Listed below are the density of states near the Fermi level, mean nearest-neighbour distance and formation energy of 12 crystals of space group Pmm2 that contain tantalum. The values were calculated with VASP 6.6.1 at the PBEsol level.

```
crystal	DOS within 0.2 eV of the Fermi level (states/eV per atom)	mean nearest-neighbour distance (Å)	formation energy (eV/atom)
TiTa	1.28	2.693	0.109
TiTaCo5Ru	1.16	2.516	-0.258
TaNbC2	0.81	2.253	-0.229
Li2TiTa	0.68	2.695	0.340
TaMoSnC	0.50	2.197	0.835
Zr3TaSi3Ge	0.49	2.670	-0.535
TaCr2MoN4	0.48	2.091	-0.777
TaNbMo2P4	0.36	2.470	-0.903
ZrTiTa2N4	0.36	2.172	-1.577
ZrTaNb2N4	0.34	2.196	-1.471
TaMoCN	0.12	2.184	-0.698
TaVN2	0.10	2.124	-1.323
```

A broad positive correlation between density of states near the Fermi level and formation energy is observed, with a higher density of states near the Fermi level mostly going together with a higher formation energy. An exception is provided by TiTaCo5Ru and TaMoSnC: TiTaCo5Ru has the higher density of states near the Fermi level (1.16 states/eV per atom against 0.50 states/eV per atom), yet its formation energy is lower (-0.258 eV/atom against 0.835 eV/atom). The trend is also broken by ZrTiTa2N4 and TaMoCN, since the density of states near the Fermi level of ZrTiTa2N4 (0.36 states/eV per atom) is higher than that of TaMoCN (0.12 states/eV per atom), while the formation energy of ZrTiTa2N4 (-1.577 eV/atom) is lower than that of TaMoCN (-0.698 eV/atom). Among the crystals listed, TiTa exhibits the highest density of states near the Fermi level, at 1.28 states/eV per atom, while TaVN2 exhibits the lowest, at 0.10 states/eV per atom. A mean density of states near the Fermi level of 0.28 states/eV per atom is found for the 5 crystals that contain nitrogen, and of 0.75 states/eV per atom for the others.